Shortest interatomic distance and c/a ratio for crystals that contain boron

Below are shortest interatomic distance and c/a ratio of 7 crystals that contain boron. All values were calculated with PBEsol in the unnamed code.

```
crystal  structure  shortest distance (Å)    c/a
LaRh3B2     P6/mmm                   2.21  0.574
YCo3B2      P6/mmm                   2.06  0.602
TiB2        P6/mmm                   1.74  1.056
HfB2        P6/mmm                   1.81  1.101
ZrB2        P6/mmm                   1.82  1.111
MgB2        P6/mmm                   1.77  1.143
BN        P6_3/mmc                   1.44  2.564
```

The shortest interatomic distance and the c/a ratio tend to move in opposite directions: a larger shortest interatomic distance mostly comes with a smaller c/a ratio. An exception: ZrB2 has a larger shortest interatomic distance than TiB2 (1.82 Å against 1.74 Å), while its c/a ratio is larger (1.111 against 1.056). Replacing one element by the next in its group does not shift the c/a ratio steadily: TiB2 1.056, ZrB2 1.111, HfB2 1.101.